# Films that contain titanium: calculated minimum direct gap, ionisation energy and electron affinity

This table lists 12 films that contain titanium together with their minimum direct gap, ionisation energy and electron affinity, each computed with HSE06 as implemented in VASP. Prior to these calculations, all structures were relaxed using PBE.

| crystal | crystal structure | film | minimum direct gap (eV) | ionisation energy (eV) | electron affinity (eV) |
|---|---|---|---|---|---|
| TiSiC2(11-20) | P6_3mc | 8.0 Å | 1.7 | 4.732 | 3.08 |
| TiSnS4(110) | Imma | 5.1 Å | 1.8 | 6.662 | 4.87 |
| TiSiO4(010) | Cmmm | 15.9 Å | 2.4 | 8.586 | 6.18 |
| TiSnO4(010) | Cmmm | 10.1 Å | 3.0 | 8.207 | 5.18 |
| TiSnPb2O6(100) | I4/m | 11.4 Å | 3.3 | 6.687 | 3.56 |
| TiO2(101) | rutile | 5.0 Å | 4.0 | 8.012 | 4.00 |
| ZrTiO4(100) | P2_1 | 9.9 Å | 4.1 | 8.252 | 4.20 |
| Zr2Ti2SO7(100) | – | 8 Å, S at the surface | 4.2 | 8.180 | 3.99 |
| MgTi2O5(010) | Cmcm | 9.8 Å | 4.4 | 8.741 | 4.55 |
| HfTiO4(010) | P2_1/m | 5.5 Å | 5.3 | 8.498 | 3.19 |
| TiGe2O6(001) | C2 | 11.7 Å | 5.9 | 9.521 | 3.67 |
| RbNaTiF6(110) | F-43m | 12.0 Å | 6.5 | 9.978 | 3.52 |

- The ionisation energy is highest for RbNaTiF6(110), at 9.978 eV, and lowest for TiSiC2(11-20), at 4.732 eV.
- On the whole, the data show a positive tendency, with a larger minimum direct gap mostly found alongside a higher ionisation energy.
- Comparing TiSiO4(010) with Zr2Ti2SO7(100) illustrates a departure from the trend. With an ionisation energy of 8.586 eV against 8.180 eV, TiSiO4(010) might be expected to follow the pattern, yet its minimum direct gap of 2.4 eV is smaller than the 4.2 eV found for Zr2Ti2SO7(100).
- TiSiO4(010) and HfTiO4(010) have nearly the same ionisation energy (8.586 eV and 8.498 eV) but clearly different values of the minimum direct gap (2.4 eV and 5.3 eV).